Minimum optical phonon frequency and band gap, crystals of four elements

Listed below are 9 crystals of four elements. Their minimum optical phonon frequency and band gap were calculated in VASP with PBE.

```json
[
  {"crystal": "MnCoNiSi", "structure": "F-43m", "min. optical phonon at Γ (cm⁻¹)": 195, "band gap (eV)": 0.0},
  {"crystal": "AlNiAgPt", "structure": "P4mm", "min. optical phonon at Γ (cm⁻¹)": 99, "band gap (eV)": 0.0},
  {"crystal": "CaMgZnN2", "structure": "P2/c", "min. optical phonon at Γ (cm⁻¹)": 91, "band gap (eV)": 1.3},
  {"crystal": "NaScPBr", "structure": "R3m", "min. optical phonon at Γ (cm⁻¹)": 69, "band gap (eV)": 2.1},
  {"crystal": "KIn2SbC", "structure": "P4mm", "min. optical phonon at Γ (cm⁻¹)": 53, "band gap (eV)": 0.0},
  {"crystal": "SrLi3GaTe4", "structure": "P-43m", "min. optical phonon at Γ (cm⁻¹)": 45, "band gap (eV)": 0.7},
  {"crystal": "SrHgPCl", "structure": "Pmm2", "min. optical phonon at Γ (cm⁻¹)": 34, "band gap (eV)": 0.4},
  {"crystal": "LaTiTaO6", "structure": "P312", "min. optical phonon at Γ (cm⁻¹)": -36, "band gap (eV)": 3.4},
  {"crystal": "NaLaHf2O6", "structure": "Amm2", "min. optical phonon at Γ (cm⁻¹)": -45, "band gap (eV)": 3.7}
]
```

Mostly, a crystal with a larger band gap has a lower minimum optical phonon frequency. NaScPBr and SrHgPCl go against this. NaScPBr has the larger band gap (2.1 eV against 0.4 eV) but a higher minimum optical phonon frequency (69 cm⁻¹ against 34 cm⁻¹). Any negative frequency in the table represents an imaginary phonon mode, meaning that the structure cannot be stable in this form.